Crystals of three elements: band gaps

The table lists band gaps for 8 crystals of three elements, calculated with PBEsol in FLEUR. Before these calculations, each structure was relaxed with r2SCAN+D3(BJ). Unlike the other columns, mean atomic mass is taken from the formula rather than calculated.

\begin{tabular}{lrr}
\hline
crystal & mean atomic mass (u) & band gap (eV) \\
\hline
NbWSe4 (P-6m2) & 98.77 & 0.00 \\
BiSbTe3 (P2/m) & 142.71 & 0.23 \\
ScInTe3 (P3m1) & 108.52 & 0.32 \\
Bi2IBr (C2/m) & 156.19 & 0.48 \\
HfPtS4 (P2/m) & 83.64 & 0.70 \\
Zn2PI (P3m1) & 72.16 & 0.73 \\
ZrHfS4 (P-3m1) & 66.33 & 0.80 \\
ZrSnS4 (P-3m1) & 56.36 & 0.91 \\
\hline
\end{tabular}

The mean atomic mass is mostly lower where the band gap is larger. Against this tendency, the band gap of Bi2IBr exceeds that of NbWSe4 (0.48 eV against 0.00 eV), while its mean atomic mass is higher: 156.19 u against 98.77 u.

Of all entries, ZrSnS4 has the largest band gap (0.91 eV) and NbWSe4 the smallest (0.00 eV). The 3 crystals that contain sulfur have a mean band gap of 0.80 eV. The others average 0.35 eV.